Comparing density of states near the Fermi level, maximum atomic spin moment and work function in films that contain iron

This table collects calculated values for 6 films that contain iron. The properties shown are density of states near the Fermi level, maximum atomic spin moment and work function, and every value comes from HSE06 calculations in the unnamed code. The crystal structures used here were relaxed beforehand with a different method, r2SCAN.

```
crystal          crystal structure    film  DOS within 0.2 eV of the Fermi level (states/eV per atom)  max. spin moment of an atom (μB)  work function (eV)
Al3Fe4(101)                 I4/mmm   8.7 Å                                                       0.29                               3.1                3.82
GaFe3(311)              Cu3Au type   5.4 Å                                                       0.30                               3.3                4.11
Fe2Co3Ge(10-10)              P-3m1  10.3 Å                                                       0.16                               3.4                4.28
Sr2FeCuSO3(100)             P4/nmm   3.8 Å                                                       0.17                               3.9                3.02
Fe3Pt(311)              Cu3Au type   6.6 Å                                                       0.29                               3.4                4.24
FeSn(10-11)                 P6/mmm  11.5 Å                                                       0.35                               3.1                4.26
```

Comparing any two crystals in the table, the one with the higher density of states near the Fermi level will usually have the smaller maximum atomic spin moment. This is a general pattern rather than a rule without exceptions. We can see an exception when we compare GaFe3(311) with Al3Fe4(101). GaFe3(311) has the higher density of states near the Fermi level (0.30 states/eV per atom against 0.29 states/eV per atom), and yet its maximum atomic spin moment of 3.3 μB is larger than the 3.1 μB of Al3Fe4(101). The density of states near the Fermi level spans a range from 0.16 states/eV per atom for Fe2Co3Ge(10-10) up to 0.35 states/eV per atom for FeSn(10-11). These are the lowest and highest values in the table.